Surface energy and mean nearest-neighbour distance across films that contain germanium

The table below lists surface energy and mean nearest-neighbour distance for 11 films that contain germanium. These are calculated values, obtained with MACE-MPA-0 using MACE.

```
crystal	crystal structure	film	surface energy (J/m²)	mean nearest-neighbour distance (Å)
BaScSiGe(010)	Amm2	4.3 Å	0.95	2.77
ZrTiSi2Ge2(100)	C2	6.6 Å	1.46	2.62
TiTaSi3Ge(100)	C2	6.3 Å	1.76	2.58
RuGe2(111)	fluorite	6.8 Å	0.57	2.50
Pt2Ge(10-10)	P-62m	17.6 Å	1.25	2.50
Co3PdGe4(100)	C2/m	17.3 Å	1.80	2.41
Co2SiGe(100)	C2/m	11.6 Å	1.67	2.34
Si2GeC(11-20)	P3m1	5.2 Å	0.83	2.02
SrGeTeO6(11-20)	P312	7.6 Å	1.09	1.94
CdGeN2(11-20)	P3m1	6.6 Å	0.70	1.93
GeO2(001)	rutile	4.4 Å	1.98	1.81
```

At the top end of the surface energy column sits GeO2(001) with 1.98 J/m². At the bottom end sits RuGe2(111) with 0.57 J/m². For these crystals, knowing the mean nearest-neighbour distance does not help much in guessing the surface energy.